**Density, volume per atom and formation energy across a set of crystals of space group Pmm2**

Each row of the table is one of 8 crystals of space group Pmm2, and the columns give the density, volume per atom and formation energy. These values were obtained by calculation with PBEsol in VASP.

```
crystal     density (g/cm³)  volume per atom (Å³)  formation energy (eV/atom)
CdAg5Sn2               9.83                18.783                     -0.0338
In3Ag3Au2             11.77                18.733                     -0.0803
PtIrWMo               18.73                14.784                     -0.3387
ZrHfTa2Si4             9.34                16.529                     -0.4493
Mo2AsP                 8.24                15.004                     -0.5088
TaNbAsP                9.67                16.299                     -0.8620
Zr2GaAuO6              6.66                13.597                     -2.2106
ZrHf2NbO8              8.62                10.738                     -3.3148
```

The largest volume per atom belongs to CdAg5Sn2 (18.783 Å³), the smallest to ZrHf2NbO8 (10.738 Å³). As a rough rule, crystals with a larger volume per atom also tend to have a higher formation energy. The trend breaks for TaNbAsP and PtIrWMo: TaNbAsP has a larger volume per atom (16.299 Å³, against 14.784 Å³ for PtIrWMo), but the formation energy of TaNbAsP is lower, at -0.8620 eV/atom against -0.3387 eV/atom. Averaged over the 3 crystals that contain zirconium, the volume per atom is 13.621 Å³, compared with 16.721 Å³ for the remaining crystals.